This table gives the electron affinity, minimum direct gap and ionisation energy for 9 films that contain sulfur. The values come from calculations with MS2, done in GPAW. These calculations start from structures relaxed with PBEsol.

```
crystal          crystal structure                     film  electron affinity (eV)  minimum direct gap (eV)  ionisation energy (eV)
CdZnS2(11-20)                 P3m1                    7.9 Å                     3.8                     2.53                   6.297
PbS(110)                 rock salt                   12.5 Å                     3.5                     1.14                   4.597
Na2S(111)                        –  11 Å, Na at the surface                     1.3                     2.89                   4.170
Ti3S2O4(001)                     –    7 Å, S at the surface                     5.7                     1.37                   7.103
GeS2(110)                    I-42d                    9.8 Å                     4.5                     2.36                   6.881
RbAuS(100)                       –  10 Å, Au at the surface                     2.1                     2.25                   4.314
Na4Ag2S3(111)                    –  11 Å, Ag at the surface                     4.4                     1.00                   5.371
InCuSeS(11-20)                P3m1                    8.0 Å                     4.4                     0.73                   5.142
Rb3Tl2AuS3(100)                  –  10 Å, Tl at the surface                     4.4                     0.50                   4.614
```

Most crystals with a higher ionisation energy also have a larger electron affinity. The rule is not strict. Compare CdZnS2(11-20) with InCuSeS(11-20). The ionisation energy is higher for CdZnS2(11-20) (6.297 eV) than for InCuSeS(11-20) (5.142 eV). Still, the electron affinity of CdZnS2(11-20) is smaller, at 3.8 eV against 4.4 eV. At the top of the range in ionisation energy stands Ti3S2O4(001), with 7.103 eV. At the bottom stands Na2S(111), with 4.170 eV.